**Calculated gap between filled and empty levels and maximum atomic spin moment of point defects in crystals that contain niobium**

We consider 9 point defects in crystals that contain niobium. Their gap between filled and empty levels and maximum atomic spin moment, given in the table, are results of PBEsol calculations carried out in CP2K 2026.2. Before these calculations, the structures were relaxed with a different method, r2SCAN.

| crystal | crystal structure | defect | gap between filled and empty levels (eV) | max. spin moment of an atom (μB) |
|---|---|---|---|---|
| TaNbO5 | Immm | O vacancy (next to 2 Nb), cell of 27 atoms | 0.000 | 0.0 |
| KLiNb2O6 | C2 | Ti-doped, cell of 30 atoms | 1.127 | 0.5 |
| YNbO4 | C2/c | Y-on-Nb antisite, cell of 24 atoms | 0.290 | 0.5 |
| K2TaNbO6 | Fm-3m | Nb vacancy, cell of 39 atoms | 0.000 | 0.6 |
| Nb2O5 | Pbam | Sn-doped, cell of 28 atoms | 0.519 | 0.6 |
| Y2TaNbO8 | P2 | 12.5% N | 0.081 | 0.7 |
| KNbO3 | Amm2 | N-doped, cell of 40 atoms | 0.276 | 0.8 |
| Lu2TaNbO8 | P2 | Nb-on-Lu antisite (site 2 of 2), cell of 24 atoms | 0.000 | 1.6 |
| LiNbO3 | R3c | Ru-doped, cell of 40 atoms | 0.771 | 1.9 |

No consistent connection between the maximum atomic spin moment and the gap between filled and empty levels can be discerned in these data. The largest maximum atomic spin moment in the table belongs to Ru-doped LiNbO3 (1.9 μB), the smallest to the O vacancy in TaNbO5 (0.0 μB).